This memo covers 14 crystals of three elements. For each, mean nearest-neighbour distance, longitudinal speed of sound and density were calculated with r2SCAN, using the unnamed plane-wave code.

```json
[
  {"crystal": "ThBrN (P4/nmm)", "mean nearest-neighbour distance (Å)": 2.6765, "longitudinal speed of sound (km/s)": 3.036, "density (g/cm³)": 8.019},
  {"crystal": "LiGaTe2 (I-42d)", "mean nearest-neighbour distance (Å)": 2.6646, "longitudinal speed of sound (km/s)": 3.275, "density (g/cm³)": 4.583},
  {"crystal": "Cd4TeSe3 (P3m1)", "mean nearest-neighbour distance (Å)": 2.6777, "longitudinal speed of sound (km/s)": 3.476, "density (g/cm³)": 5.559},
  {"crystal": "Y2InCu (P4/mmm)", "mean nearest-neighbour distance (Å)": 3.1531, "longitudinal speed of sound (km/s)": 4.319, "density (g/cm³)": 6.129},
  {"crystal": "Ta4NbMo (C2/m)", "mean nearest-neighbour distance (Å)": 2.7826, "longitudinal speed of sound (km/s)": 4.540, "density (g/cm³)": 14.338},
  {"crystal": "GaInAs2 (P-4m2)", "mean nearest-neighbour distance (Å)": 2.5175, "longitudinal speed of sound (km/s)": 4.542, "density (g/cm³)": 5.438},
  {"crystal": "ZrHfS4 (I-4m2)", "mean nearest-neighbour distance (Å)": 2.5274, "longitudinal speed of sound (km/s)": 4.760, "density (g/cm³)": 4.617},
  {"crystal": "ZrTaV4 (Pmma)", "mean nearest-neighbour distance (Å)": 2.6390, "longitudinal speed of sound (km/s)": 4.804, "density (g/cm³)": 8.388},
  {"crystal": "ScIrSi3 (I4mm)", "mean nearest-neighbour distance (Å)": 2.4403, "longitudinal speed of sound (km/s)": 5.505, "density (g/cm³)": 6.594},
  {"crystal": "ZnCdO2 (P4/mmm)", "mean nearest-neighbour distance (Å)": 2.2576, "longitudinal speed of sound (km/s)": 5.712, "density (g/cm³)": 7.529},
  {"crystal": "NbV5Ni2 (P-4m2)", "mean nearest-neighbour distance (Å)": 2.4056, "longitudinal speed of sound (km/s)": 6.771, "density (g/cm³)": 7.356},
  {"crystal": "Sc2InN3 (Immm)", "mean nearest-neighbour distance (Å)": 2.2379, "longitudinal speed of sound (km/s)": 8.103, "density (g/cm³)": 5.786},
  {"crystal": "Ga3AlN4 (R-3m)", "mean nearest-neighbour distance (Å)": 2.0790, "longitudinal speed of sound (km/s)": 8.528, "density (g/cm³)": 6.670},
  {"crystal": "AlBO3 (R-3c)", "mean nearest-neighbour distance (Å)": 1.4869, "longitudinal speed of sound (km/s)": 10.940, "density (g/cm³)": 3.601}
]
```

Crystals with a higher longitudinal speed of sound mostly have a smaller mean nearest-neighbour distance. The trend fails for Y2InCu and ThBrN. Of the two, Y2InCu has the higher longitudinal speed of sound, at 4.319 km/s against 3.036 km/s. Yet its mean nearest-neighbour distance of 3.1531 Å is larger than the 2.6765 Å of ThBrN. AlBO3 has the highest longitudinal speed of sound in the table, at 10.940 km/s. ThBrN has the lowest, at 3.036 km/s.